## Calculated mean nearest-neighbour distances for crystals that contain arsenic

For 11 crystals that contain arsenic I calculated the mean nearest-neighbour distances with PBEsol, using VASP. The results are in the table. I took the mean atomic mass directly from the formula, as it did not come out of the calculations.

| crystal | structure | mean nearest-neighbour distance (Å) | mean atomic mass (u) |
|---|---|---|---|
| In7Sb6As | R3m | 2.7810 | 114.9 |
| Hf3As2 | C2/m | 2.6795 | 137.1 |
| In2AsP | Cm | 2.5691 | 83.9 |
| In2AsP | Pmc2_1 | 2.5681 | 83.9 |
| Ga4SbAs3 | Cmc2_1 | 2.4743 | 78.2 |
| Al2Ga2As3P | Fmm2 | 2.4041 | 56.1 |
| Al4GaAs2P3 | Cm | 2.3867 | 42.0 |
| Zn3Co3As2 | Pmm2 | 2.3284 | 65.3 |
| In2B2As3P | Pmm2 | 2.2259 | 63.4 |
| Ga4As2PN | I-42m | 2.1572 | 59.2 |
| AgAsO3 | R-3c | 1.8216 | 46.2 |

- Crystals with a larger mean nearest-neighbour distance mostly had a higher mean atomic mass as well.
- Al4GaAs2P3 and Ga4As2PN did not fit this. The mean nearest-neighbour distance of Al4GaAs2P3 was larger (2.3867 Å against 2.1572 Å), but its mean atomic mass was lower, 42.0 u against 59.2 u.
- Al2Ga2As3P and Zn3Co3As2 broke the trend as well: Al2Ga2As3P had the larger mean nearest-neighbour distance (2.4041 Å against 2.3284 Å), yet its mean atomic mass was lower than that of Zn3Co3As2 (56.1 u against 65.3 u).
- In7Sb6As had the largest mean nearest-neighbour distance in the table (2.7810 Å), and AgAsO3 had the smallest mean nearest-neighbour distance (1.8216 Å).

Some of these crystals exist only on paper, and calculations like these did not tell whether all of them can be made.